Calculated degrees of spin polarisation near the Fermi level of crystals of space group P4/mmm

The values below are calculated, not measured. They give the degrees of spin polarisation near the Fermi level of 11 crystals of space group P4/mmm, from WC runs in SIESTA. We did not relax the structures again. They had been relaxed with PBE before. The mean atomic mass is not a calculated result. It follows from the formula.

| crystal | mean atomic mass (u) | degree of spin polarisation (%) |
|---|---|---|
| CoNi6Pt | 75.8 | 74 |
| FeNi6Pt | 75.4 | 68 |
| MnCoNi6 | 58.3 | 66 |
| Mn3Fe2Ni5 | 57.0 | 64 |
| LaFeSO2 | 51.8 | 56 |
| MnNi6Pt | 75.3 | 52 |
| NbFePb2O6 | 65.9 | 47 |
| Mn2ZnAu | 93.1 | 42 |
| Mn6AlGaC2 | 45.0 | 39 |
| Mn6GaPbC2 | 63.1 | 26 |
| MnFePt6 | 160.2 | 4 |

For these crystals, the mean atomic mass and the degree of spin polarisation near the Fermi level do not seem to be related. CoNi6Pt has the highest degree of spin polarisation near the Fermi level in the table, 74 %. MnFePt6 has the lowest, 4 %. The degree of spin polarisation near the Fermi level averages 65 % over the 5 crystals that contain nickel. Over the other crystals it averages 36 %.